## Minimum direct gaps computed for crystals of four elements

For 11 crystals of four elements we compute the minimum direct gaps with PBEsol+D3(BJ), using GPAW 26.7.0, and collect the results in the table below. Before these calculations, we relax the crystal structures with PBE. The mean atomic mass does not come from the calculations. It follows directly from the formula.

| crystal | structure | minimum direct gap (eV) | mean atomic mass (u) |
|---|---|---|---|
| Cd3TeSeS | Imm2 | 0.362 | 95.98 |
| AlIn2As2P | Cm | 0.399 | 72.91 |
| AlGa2InSe6 | Cm | 0.406 | 75.51 |
| AlGa5As3P3 | Pm | 0.942 | 57.77 |
| Zn5CdSe2S4 | P3m1 | 1.159 | 60.46 |
| MgZn2CdS4 | P3m1 | 1.459 | 49.46 |
| MgZn2CdS4 | Pm | 1.764 | 49.46 |
| Au2SbAsO8 | C2 | 1.857 | 59.88 |
| SiGeN2O | P2_1 | 3.615 | 28.95 |
| Li2AlGaO4 | C2/m | 4.667 | 21.82 |
| Ba2ZnB6O12 | R-3 | 5.035 | 28.42 |

For the minimum direct gap, Ba2ZnB6O12 marks the upper end of the table at 5.035 eV, and Cd3TeSeS marks the lower end at 0.362 eV. A higher mean atomic mass tends to go with a smaller minimum direct gap in this table. One exception concerns Au2SbAsO8 and MgZn2CdS4 (P3m1): Au2SbAsO8 has the higher mean atomic mass, 59.88 u compared with 49.46 u, but its minimum direct gap, 1.857 eV, is larger than the 1.459 eV of MgZn2CdS4 (P3m1). If we separate the 4 crystals that contain oxygen from the rest, their mean minimum direct gap is 3.793 eV, against 0.927 eV for the remainder.